Collected below are the basal-plane phonon-limited resistivity at 300 K and elastic constant C13 of 11 crystals of space group P6_3/mmc, obtained from PBEsol calculations carried out with the unnamed plane-wave code.

```
crystal   basal-plane phonon-limited resistivity at 300 K (μΩ cm)  C13 (GPa)
Ti3AlC2                                                      11.8         74
ZrNi2Sn                                                      26.1        103
Ti3InN2                                                      63.5        113
Nb2Al3Pt                                                     32.0        118
V2InN                                                        27.3        123
Hf2RuC                                                       44.5        138
Zr2RuN                                                       37.6        139
Au                                                            2.7        142
NbNi3                                                        23.0        143
NbPt3                                                        39.9        187
HfNbN2                                                       60.4        213
```

No clear relation between basal-plane phonon-limited resistivity at 300 K and elastic constant C13 emerges from this table. Within this set, HfNbN2 shows the highest elastic constant C13 and Ti3AlC2 the lowest. Taken together, the 4 crystals that contain niobium reach a mean elastic constant C13 of 165 GPa. For the remaining crystals the mean is 119 GPa.